Crystals of space group Fddd that contain oxygen compared by mean nearest-neighbour distance and band gap

The table below lists the mean nearest-neighbour distance and band gap of 6 crystals of space group Fddd that contain oxygen. I calculate all values with r2SCAN in the unnamed code.

| crystal | mean nearest-neighbour distance (Å) | band gap (eV) |
|---|---|---|
| Li2SO4 | 1.6269 | 7.002 |
| Na2SO4 | 1.7239 | 5.938 |
| Ag2SO4 | 1.7371 | 1.693 |
| Na2SeO4 | 1.8411 | 4.378 |
| Ag2SeO4 | 1.8557 | 0.910 |
| LiAuO | 1.9957 | 0.935 |

The mean nearest-neighbour distance and the band gap mostly run against each other. A larger mean nearest-neighbour distance usually comes with a smaller band gap. Na2SeO4 and Ag2SO4 go against this: Na2SeO4 has the larger mean nearest-neighbour distance (1.8411 Å against 1.7371 Å), yet its band gap is larger, 4.378 eV against 1.693 eV. Ag2SeO4 has the smallest band gap, 0.910 eV, and Li2SO4 the largest, 7.002 eV. Nearly the same mean nearest-neighbour distance, 1.8411 Å for Na2SeO4 and 1.8557 Å for Ag2SeO4, comes here with clearly different values of band gap: 4.378 eV and 0.910 eV.